### Crystals that contain arsenic: elastic constant C11, elastic constant C12 and estimated Vickers hardness

The table lists elastic constant C11, elastic constant C12 and estimated Vickers hardness for 7 crystals that contain arsenic. All values were calculated with MACE-MPA-0+D3(BJ) in MACE 0.3.16.

| crystal | C11 (GPa) | C12 (GPa) | estimated Vickers hardness (GPa) |
|---|---|---|---|
| Al3AsP2 (I-4m2) | 164.45 | 49 | 6.23 |
| InAs (wurtzite) | 87.58 | 50 | 3.33 |
| GaAs (wurtzite) | 123.76 | 58 | 5.24 |
| Al4SbAsP2 (R3m) | 139.57 | 62 | 5.20 |
| Al5As3P2 (R3m) | 151.46 | 68 | 5.64 |
| Al3AsP2 (P3m1) | 162.10 | 70 | 6.07 |
| Al4SbAsP2 (P-42m) | 116.76 | 72 | 5.65 |

Crystals with a higher estimated Vickers hardness mostly have a higher elastic constant C11 as well. Al4SbAsP2 (P-42m) does not follow this. Its estimated Vickers hardness is higher than that of Al4SbAsP2 (R3m), 5.65 GPa against 5.20 GPa. Yet its elastic constant C11 is lower: 116.76 GPa against 139.57 GPa.